### Data set on crystals of space group P-3m1 that contain cobalt: density, formation energy and mean nearest-neighbour distance

The table below lists the density, formation energy and mean nearest-neighbour distance of 11 crystals of space group P-3m1 that contain cobalt, as calculated with PBE in VASP 6.6.1. The mean atomic mass listed for each crystal is fixed by its formula rather than computed.

```
crystal    density (g/cm³)  mean atomic mass (u)  formation energy (eV/atom)  mean nearest-neighbour distance (Å)
Cs2MnCoI6            4.629                 114.1                      -0.886                                3.089
AlCoCu2              7.052                  53.3                       0.052                                2.575
Ta2NbCo9            11.381                  82.1                      -0.216                                2.567
CoRu                10.645                  80.0                       0.109                                2.512
FeCoNi2              8.708                  58.0                       0.007                                2.495
Fe3Co2Pd             8.735                  65.3                       0.035                                2.457
Co2NiSi3             6.624                  43.5                      -0.377                                2.400
CoMoP2               6.802                  54.2                      -0.600                                2.312
Co2RuSi6             5.267                  43.0                      -0.394                                2.307
Co2NiSi6             4.924                  38.3                      -0.457                                2.303
K2CoNiO4             4.613                  32.5                      -1.067                                2.156
```

In general, the density is higher where the formation energy is higher. This does not hold for AlCoCu2 compared with Ta2NbCo9. With a higher formation energy, 0.052 eV/atom versus -0.216 eV/atom, AlCoCu2 nonetheless has a lower density, 7.052 g/cm³ versus 11.381 g/cm³. The lowest formation energy was calculated for K2CoNiO4, -1.067 eV/atom, whereas CoRu reaches the highest formation energy in the set, 0.109 eV/atom.